### Results for crystals that contain cobalt: Young's modulus and elastic constant C12

For 14 crystals that contain cobalt, the Young's modulus and elastic constant C12 were calculated in SevenNet with SevenNet-l3i5, and the table collects the results.

```
crystal             Young's modulus (GPa)  C12 (GPa)
Mn3Co2Ni (P4/mmm)                   181.5       50.3
FeCoNi2 (R-3m)                      218.8       50.3
NdFeCoGe2 (I-4m2)                   128.2       67.8
TaCo2Cu (P4/mmm)                    185.0      102.5
CoAgAs2 (P-3m1)                      45.7      115.1
TiCo3 (Cu3Au type)                  112.9      130.2
Co2AuSn (P-6m2)                      75.7      134.9
CoCu2Pt (R3m)                       171.4      149.1
TiNbAl2Co8 (P3m1)                   149.9      151.4
Al2CoRh (P4/mmm)                    191.7      161.6
Fe2CoNi (I4/mmm)                    194.3      188.2
HfCo4Mo (F-43m)                     200.6      192.3
CoPd2RuGe2 (P-6m2)                   67.5      235.4
Co2RuMo (P4/mmm)                    236.5      258.8
```

The values showed no evident connection between Young's modulus and elastic constant C12. The Young's modulus ranged from 45.7 GPa for CoAgAs2 to 236.5 GPa for Co2RuMo.